The following table summarizes calculated band gaps for 8 crystals that contain gallium. The calculations employed LAK as implemented in VASP. Structural relaxation preceded the present calculations and was carried out with r2SCAN. The mean atomic mass requires no calculation and is obtained from the chemical formula. These results do not show that every crystal considered can be synthesised. Several of the structures are hypothetical.

| crystal | mean atomic mass (u) | band gap (eV) |
|---|---|---|
| AlGaBN3 (P3m1) | 24.92 | 3.8 |
| Sc2AlGaN4 (P3m1) | 30.33 | 3.5 |
| Sc2AlGaN4 (Cm) | 30.33 | 1.7 |
| Ga4TeSeS2 (Fmm2) | 68.70 | 0.4 |
| GaCuS2 (Ama2) | 49.35 | 0.1 |
| Sr3Ga2Se6 (I4/mmm) | 79.65 | 0.0 |
| Hf5Ga3 (P6_3/mcm) | 137.70 | 0.0 |
| Zr10AlGaSn6 (P-31m) | 95.62 | 0.0 |

In general, the band gap is smaller where the mean atomic mass is higher, although the relation is not strict. One departure from the trend concerns Ga4TeSeS2 and GaCuS2: the mean atomic mass of Ga4TeSeS2 is higher (68.70 u versus 49.35 u), yet its band gap (0.4 eV) is larger than that of GaCuS2 (0.1 eV). Crystals that contain nitrogen, 3 in number, show a mean band gap of 3.0 eV, whereas the others show a mean of 0.1 eV.